**Electronic permittivity and transverse speed of sound of crystals that contain iodine**

The table below lists the electronic permittivity and transverse speed of sound of 12 crystals that contain iodine, which we calculate with PBEsol in VASP.

| crystal | structure | electronic relative permittivity | transverse speed of sound (km/s) |
|---|---|---|---|
| K2IBr | P4/mmm | 2.8 | 1.517 |
| Rb3KI4 | Pm-3m | 2.9 | 1.243 |
| CsNa3I4 | Pm-3m | 3.2 | 1.317 |
| Li4H3I | Pm-3m | 4.2 | 3.033 |
| Cs4IBr3 | Im-3m | 3.3 | 1.394 |
| CsAg2I3 | Cmcm | 4.3 | 1.012 |
| Cs2AgBiI5Br | I4mm | 7.1 | 1.287 |
| CsRb3I2Br2 | I4mm | 3.2 | 1.360 |
| CaIF | P4/nmm | 3.9 | 1.862 |
| Cs2IBr | Heusler | 3.3 | 1.221 |
| Cs3RbI2Br2 | I4mm | 3.3 | 1.329 |
| K2IClO6 | Pm | 2.7 | 1.822 |

Across the table, electronic permittivity and transverse speed of sound vary without a clear pattern between them. A mean transverse speed of sound of 1.274 km/s holds for the 7 crystals that contain caesium, against 1.895 km/s for the remaining ones. The table places Li4H3I at one end of the transverse speed of sound range, with 3.033 km/s, and CsAg2I3 at the other, with 1.012 km/s.